### Shear modulus, formation energy and bulk modulus of crystals that contain tellurium

Here 10 crystals that contain tellurium are set side by side by their shear modulus, formation energy and bulk modulus. Every value was computed with PBE+D3(BJ) using the unnamed plane-wave code.

```
crystal             shear modulus (GPa)  formation energy (eV/atom)  bulk modulus (GPa)
Al3GaTe2Se2 (P3m1)                   17                     -0.4476                28.5
BiSbTe2Se (P2_1/m)                   22                     -0.2189                35.8
NbWTe2S2 (P-6m2)                     30                     -0.6228                53.3
Ga2In2TeSe3 (Cm)                     16                     -0.4397                28.1
Sb2Te3 (R-3m)                        26                     -0.1264                40.4
In6Te2Se3S (Cm)                      14                     -0.4218                25.4
BiSbTe2S (R3m)                       24                     -0.2314                40.2
Bi3Te2Se (P-3m1)                     24                     -0.2272                40.4
GaInTeSe (Cm)                        12                     -0.3598                24.4
Sc2Sb2Te3S3 (C2/m)                   22                     -0.8686                34.3
```

At one end of the range stands NbWTe2S2, whose bulk modulus of 53.3 GPa is the highest here. At the other end is GaInTeSe, with 24.4 GPa. Broadly speaking, a higher shear modulus goes hand in hand with a higher bulk modulus in this table. Taken as a group, the 3 crystals that contain indium reach an average bulk modulus of 26.0 GPa, whereas the rest average 39.0 GPa.